# Results for crystals of space group P3m1, maximum zone-centre phonon frequency without LO shift, formation energy, elastic constant C12 and elastic constant C11

Here are maximum zone-centre phonon frequency without LO shift, formation energy, elastic constant C12 and elastic constant C11 for 17 crystals of space group P3m1. Every value was calculated with PBEsol, using VASP.

| crystal | max. phonon at Γ, no LO shift (cm⁻¹) | formation energy (eV/atom) | C12 (GPa) | C11 (GPa) |
|---|---|---|---|---|
| TaNbC | 651.41 | −0.61 | 159.0 | 465.04 |
| HfMoN | 575.85 | −0.94 | 115.4 | 445.74 |
| Zn3CdO4 | 563.64 | −1.34 | 103.6 | 169.10 |
| Al2GaNi2 | 369.42 | −0.58 | 93.5 | 258.37 |
| CdGeN2 | 818.64 | 0.21 | 93.3 | 174.28 |
| Sc3GaAs4 | 275.22 | −0.78 | 82.8 | 85.34 |
| ZnSiAsP | 507.21 | −0.15 | 67.8 | 129.90 |
| ZnGeAsP | 364.53 | −0.11 | 60.1 | 126.92 |
| GaB2SbP2 | 720.43 | 0.04 | 55.6 | 213.59 |
| Ga2BP3 | 718.22 | −0.19 | 54.3 | 183.05 |
| Al4As3P | 428.27 | −0.46 | 53.1 | 134.00 |
| Zn2CdHgS4 | 333.33 | −0.57 | 52.4 | 94.29 |
| CaGaGeH | 1187.46 | −0.49 | 41.5 | 150.23 |
| BeCd3TeSe3 | 498.41 | −0.50 | 40.3 | 74.41 |
| MgHgTe2 | 242.92 | −0.47 | 33.7 | 57.26 |
| CaZnTeSe | 235.72 | −1.01 | 30.8 | 51.05 |
| NaLi5As2 | 426.03 | −0.64 | 17.6 | 76.95 |

Mostly, the crystals with a higher elastic constant C11 also show a higher elastic constant C12. Compare CaGaGeH with Sc3GaAs4: CaGaGeH has the higher elastic constant C11, 150.23 GPa against 85.34 GPa, while its elastic constant C12 of 41.5 GPa is lower than the 82.8 GPa of Sc3GaAs4. Of all entries, TaNbC shows the highest elastic constant C11, 465.04 GPa, and CaZnTeSe the lowest, 51.05 GPa. These results say nothing about whether all the crystals can be made, and some of them exist only on paper.